**Table of calculated effective electron mass and electron affinity for single layers that contain selenium**

Calculations with PBE+D3(BJ) in GPAW were carried out for 18 single layers that contain selenium. The table gives the resulting effective electron mass and electron affinity.

```
crystal       electron mass (mₑ)  electron affinity (eV)
Bi2Te2Se                    0.09                   4.440
BiSb3Te2Se4                 0.10                   4.620
Bi2Se3                      0.11                   4.977
As4Se3S3                    0.15                   4.410
GaInSe2                     0.16                   4.199
GaIn2Se3                    0.17                   4.253
Ga3In3Te2Se4                0.17                   4.036
Ga3Se2S                     0.19                   3.799
GaInSeS                     0.20                   4.502
In4Te2SeS                   0.21                   4.186
ZrHf3Se8                    0.31                   5.031
Sn3Se4S2                    0.34                   5.163
ZrHf3Se3S5                  0.34                   5.205
HgSnSe2                     0.37                   4.244
Hf2SeS3                     0.38                   5.134
HfSn2Se6                    0.42                   5.506
W2MoSe2S4                   0.49                   3.785
Mo2SeS3                     0.55                   4.037
```

At the two ends of the range in electron affinity are W2MoSe2S4, with 3.785 eV, and HfSn2Se6, with 5.506 eV. No clear relation between the effective electron mass and the electron affinity can be seen in this table. Averaged over the 4 crystals that contain hafnium, the electron affinity is 5.219 eV. For the others, the average is 4.332 eV.